The table below lists the minimum optical phonon frequency, maximum zone-centre phonon frequency without LO shift and effective hole mass of 9 crystals that contain sulfur, and every value in it was calculated with PBE+D3 in SIESTA 5.4.2.

```
crystal      structure  min. optical phonon at Γ (cm⁻¹)  max. phonon at Γ, no LO shift (cm⁻¹)  hole mass (mₑ)
Al2SeS           P-6m2                             24.0                                 485.1            0.55
MgHgS2           P-4m2                             55.7                                 371.4            0.39
Mg2CdHg2S5       I-4m2                             22.5                                 365.1            0.38
MgHgS2             R3m                             49.5                                 342.6            0.30
GaInS2           P-6m2                             23.5                                 336.5            0.33
GaInS2             R3m                             59.1                                 325.9            0.29
Ga4TeSeS2         P3m1                             22.9                                 321.4            0.26
InAgTeS     I2_12_12_1                             13.5                                 286.9            0.16
In2SeS           P-6m2                             22.4                                 273.8            0.13
```

Reading down the column, we find that the effective hole mass is largest for Al2SeS, at 0.55 mₑ, and smallest for In2SeS, at 0.13 mₑ. There is a clear trend between the maximum zone-centre phonon frequency without LO shift and the effective hole mass. On the whole, the crystals with a higher maximum zone-centre phonon frequency without LO shift also show a larger effective hole mass. An exception can be found in MgHgS2 (R3m) and GaInS2 (P-6m2). With 342.6 cm⁻¹, MgHgS2 (R3m) has a higher maximum zone-centre phonon frequency without LO shift than GaInS2 (P-6m2) with 336.5 cm⁻¹, yet its effective hole mass (0.30 mₑ) is smaller than the effective hole mass of GaInS2 (P-6m2) (0.33 mₑ). If we separate the crystals that contain indium from the others, we find a mean effective hole mass of 0.23 mₑ for these 4 and 0.38 mₑ for the remaining ones. It is worth remembering that such calculations say nothing about whether each of these crystals can be produced, and a few of them exist only on paper.